**Calculated mean nearest-neighbour distance, density and formation energy of crystals that contain selenium**

Calculations with vdW-DF3-opt1 in Quantum ESPRESSO 7.5 supply the mean nearest-neighbour distance, density and formation energy of the 11 crystals that contain selenium shown below. The mean atomic mass given in the table is determined by the composition alone and does not derive from the calculations.

| crystal | structure | mean atomic mass (u) | mean nearest-neighbour distance (Å) | density (g/cm³) | formation energy (eV/atom) |
|---|---|---|---|---|---|
| HgSe | P6_3/mmc | 140 | 2.641 | 8.15 | -0.036 |
| HgSe | rock salt | 140 | 2.857 | 9.95 | -0.085 |
| HgSe | wurtzite | 140 | 2.671 | 7.89 | -0.134 |
| Ge2TeSe | Pmn2_1 | 88 | 2.664 | 5.81 | -0.138 |
| GeSb2Se4 | I-4m2 | 90 | 2.806 | 5.81 | -0.164 |
| BiSbTeSe2 | Cm | 123 | 2.927 | 7.00 | -0.279 |
| ZnHgSe2 | Cm | 106 | 2.492 | 6.94 | -0.419 |
| Li2AgPSe4 | I-42m | 59 | 2.353 | 4.28 | -0.532 |
| Al2TeSeS | Cc | 59 | 2.376 | 3.69 | -0.851 |
| MgSe | rock salt | 52 | 2.717 | 4.27 | -1.315 |
| Sc2GeSe | R-3m | 60 | 2.701 | 4.98 | -1.345 |

Of the crystals in the table, HgSe (P6_3/mmc) has the highest formation energy, at -0.036 eV/atom, and Sc2GeSe the lowest, at -1.345 eV/atom. In general, a higher formation energy is accompanied by a higher density, though the relation is not strict.

The tendency does not hold for Ge2TeSe and BiSbTeSe2. With a formation energy of -0.138 eV/atom, Ge2TeSe lies above BiSbTeSe2 at -0.279 eV/atom, yet the density of Ge2TeSe is lower, with 5.81 g/cm³ against 7.00 g/cm³. An additional case of this kind is given by Al2TeSeS and Sc2GeSe, for which the higher formation energy belongs to Al2TeSeS (-0.851 eV/atom, compared with -1.345 eV/atom for Sc2GeSe), whereas the density of Al2TeSeS is lower (3.69 g/cm³, compared with 4.98 g/cm³). The 4 crystals that contain mercury have a mean formation energy of -0.169 eV/atom, while the remaining crystals have a mean of -0.661 eV/atom. It should be borne in mind that such calculations do not establish whether all these crystals can be made. Some of them are purely hypothetical.